Density of states near the Fermi level and work function of films with (001) faces

For 9 films with (001) faces, the density of states near the Fermi level and work function were calculated with LDA using VASP 6.6.1, and the results are collected in the table. Before these calculations, the structures were relaxed with PBE.

| crystal | crystal structure | film | DOS within 0.2 eV of the Fermi level (states/eV per atom) | work function (eV) |
|---|---|---|---|---|
| NaHg(001) | – | 8 Å, Hg at the surface | 0.44 | 3.2 |
| Na3Ga2Hg(001) | – | 8 Å, Ga at the surface | 0.81 | 3.5 |
| HfTi2N3(001) | Immm | 18.5 Å | 0.43 | 3.6 |
| TiSi2(001) | Fddd | 6.4 Å | 0.94 | 4.0 |
| TiSi(001) | Pnma | 10.0 Å | 0.89 | 4.3 |
| MnGe(001) | P2_13 | 9.5 Å | 0.82 | 4.6 |
| Al4Ni3(001) | C2/m | 9.1 Å | 0.55 | 4.7 |
| NiPdSi2(001) | P2_1/m | 17.8 Å | 0.39 | 4.8 |
| Te(001) | Pm-3m | 16.0 Å | 0.63 | 4.9 |

TiSi2(001) gave the highest density of states near the Fermi level of all the crystals listed (0.94 states/eV per atom), and NiPdSi2(001) gave the lowest density of states near the Fermi level (0.39 states/eV per atom). Comparing the work function with the density of states near the Fermi level gave no clear pattern for the crystals in the table.